## Values of ionisation energy, minimum direct gap and electron affinity across films that contain niobium

What follows are 7 films that contain niobium with their ionisation energy, minimum direct gap and electron affinity. Every value comes from our own HSE06@PBE calculations in GPAW 26.7.0. We did not relax the structures again here. They come from an earlier relaxation with PBEsol.

| crystal | crystal structure | film | ionisation energy (eV) | minimum direct gap (eV) | electron affinity (eV) |
|---|---|---|---|---|---|
| YNbSN2(11-20) | P-6m2 | 3.6 Å | 6.7 | 2.54 | 4.17 |
| TaNbO5(010) | Cm | 9.6 Å | 7.3 | 4.21 | 3.26 |
| NbBO4(110) | I4_1/amd | 8.8 Å | 9.1 | 4.78 | 4.33 |
| Li2TaNbO6(11-20) | R-3 | 10.3 Å | 8.2 | 5.06 | 3.13 |
| LuNbO4(001) | P2/c | 10.4 Å | 8.5 | 5.44 | 3.08 |
| NaNbO3(10-11) | R-3 | 17.7 Å | 7.7 | 5.94 | 1.89 |
| LiNbO3(0001) | R-3 | 4.7 Å | 7.8 | 6.05 | 1.76 |

Where the minimum direct gap is larger, the electron affinity is usually smaller. Take NbBO4(110) (minimum direct gap 4.78 eV, electron affinity 4.33 eV) and YNbSN2(11-20) (minimum direct gap 2.54 eV, electron affinity 4.17 eV). The first has the larger minimum direct gap, but its electron affinity is larger, which goes against the trend. Of all the entries, LiNbO3(0001) has the largest minimum direct gap, at 6.05 eV, and YNbSN2(11-20) has the smallest, at 2.54 eV.